For this report, the surface energy, minimum direct gap and electron affinity of 7 films that contain phosphorus were calculated with r2SCAN using the unnamed code, and the results are collected in the following table.

```json
[
  {"crystal": "Ga2AsP(11-20)", "crystal structure": "R3m", "film": "5.9 Å", "surface energy (J/m²)": 0.846, "minimum direct gap (eV)": 0.812, "electron affinity (eV)": 4.85},
  {"crystal": "Ag3PSe4(100)", "crystal structure": "Pmn2_1", "film": "15.7 Å", "surface energy (J/m²)": 0.272, "minimum direct gap (eV)": 1.330, "electron affinity (eV)": 4.28},
  {"crystal": "In5Sb2P3(11-20)", "crystal structure": "R3m", "film": "8.7 Å", "surface energy (J/m²)": 0.476, "minimum direct gap (eV)": 1.299, "electron affinity (eV)": 3.82},
  {"crystal": "Al2PN(11-20)", "crystal structure": "P3m1", "film": "5.2 Å", "surface energy (J/m²)": 0.787, "minimum direct gap (eV)": 2.035, "electron affinity (eV)": 3.71},
  {"crystal": "ScPO4(100)", "crystal structure": "I-4", "film": "11.4 Å", "surface energy (J/m²)": 0.932, "minimum direct gap (eV)": 3.371, "electron affinity (eV)": 3.37},
  {"crystal": "YPO4(110)", "crystal structure": "I4_1/amd", "film": "7.3 Å", "surface energy (J/m²)": 1.065, "minimum direct gap (eV)": 5.307, "electron affinity (eV)": 2.31},
  {"crystal": "Ca2PN3(001)", "crystal structure": "Cmce", "film": "5.6 Å", "surface energy (J/m²)": 1.288, "minimum direct gap (eV)": 2.615, "electron affinity (eV)": 1.58}
]
```

Of all the crystals in the table, Ca2PN3(001) has the highest surface energy at 1.288 J/m², while Ag3PSe4(100) has the lowest surface energy at 0.272 J/m². In most cases, the crystals with a higher surface energy are the ones whose electron affinity is smaller, so the two properties tend to change in opposite directions. When Ga2AsP(11-20) and In5Sb2P3(11-20) are compared, the tendency is reversed: Ga2AsP(11-20) has the higher surface energy, 0.846 J/m² against 0.476 J/m², yet its electron affinity is larger, 4.85 eV against 3.82 eV.